Table of density of states near the Fermi level and net spin moment per atom for crystals of three elements

We calculated the density of states near the Fermi level and net spin moment per atom of 14 crystals of three elements with AM05. The calculations were run in Quantum ESPRESSO. The results are in the table. The structures used here come from an earlier relaxation with PBE. The mean atomic mass follows from the formula alone. It is not a result of the calculations.

| crystal | structure | DOS within 0.2 eV of the Fermi level (states/eV per atom) | mean atomic mass (u) | net moment per atom (μB) |
|---|---|---|---|---|
| CdCo2Hg | Heusler | 2.17 | 107.7 | 0.00 |
| Fe2Ni3Pt2 | I4/mmm | 1.72 | 96.8 | 0.86 |
| TiTaCo | P3m1 | 1.52 | 95.9 | 0.17 |
| Fe2Pd3Pt2 | I4/mmm | 1.32 | 117.3 | 0.99 |
| LaMnCu | Imma | 1.30 | 85.8 | 0.94 |
| TaCoMo | P3m1 | 1.16 | 111.9 | 0.64 |
| TaCoRe | P3m1 | 1.12 | 142.0 | 0.68 |
| LaMnCo | Imma | 0.95 | 84.3 | 1.10 |
| MnFeNi6 | P4/mmm | 0.82 | 57.9 | 1.20 |
| Fe2CoPd | P4/mmm | 0.75 | 69.3 | 1.92 |
| FeCoB2 | Pmn2_1 | 0.61 | 34.1 | 0.28 |
| Mn2CdHg | Heusler | 0.58 | 105.7 | 0.00 |
| FeCoB2 | I-4m2 | 0.53 | 34.1 | 0.41 |
| YTiO3 | P3m1 | 0.47 | 37.0 | 0.19 |

For these crystals, the mean atomic mass does not follow the net spin moment per atom in any clear way. 6 crystals in the table contain iron. Their mean net spin moment per atom is 0.94 μB. The other crystals have a mean net spin moment per atom of 0.47 μB.